We calculated the change in volume per atom and substitution energy of 13 point defects in crystals that contain iridium with PBEsol in the unnamed code. The results are collected in the table below.

| crystal | crystal structure | defect | change in volume (%) | substitution energy (eV) |
|---|---|---|---|---|
| LaIrGe | I4_1md | Pb-doped, cell of 30 atoms | 1.9 | 1.143 |
| Ni2PtIrSi4 | Pm | Al-doped, cell of 32 atoms | 1.6 | 1.617 |
| VIr3 | Cu3Au type | Nb-doped, cell of 32 atoms | 0.9 | -0.362 |
| VIr | P4/mmm | Mo-doped, cell of 32 atoms | 0.6 | 0.451 |
| FeIr4 | I4/m | Zn-doped, cell of 30 atoms | 0.5 | 0.133 |
| Ti2Al2NiCu2Ir | P-4m2 | Zn-doped, cell of 32 atoms | 0.5 | 0.127 |
| Nb3Ir | Pm-3n | Ta-doped, cell of 32 atoms | 0.0 | -0.079 |
| ThGaIr | P-62m | Cu-doped, cell of 27 atoms | -0.1 | 1.389 |
| PaIr3 | P4/mmm | Ni-doped, +2.4% biaxial strain in the (001) plane, cell of 32 atoms | -0.4 | 0.561 |
| Co2NiIrSi4 | Pm | Fe-doped, cell of 32 atoms | -0.5 | 0.217 |
| Mn2CoIrGe2 | P-6m2 | Cu-doped, cell of 36 atoms | -0.8 | 0.331 |
| Zr2AuIrSn2 | R3m | Fe-doped, cell of 24 atoms | -1.2 | 1.698 |
| BaIn9Ir2 | P6/mmm | Fe-doped, cell of 24 atoms | -1.3 | 0.867 |

Fe-doped Zr2AuIrSn2 has the highest substitution energy, 1.698 eV. Nb-doped VIr3 has the lowest, -0.362 eV. There is no clear trend linking the change in volume per atom to the substitution energy in this set of crystals.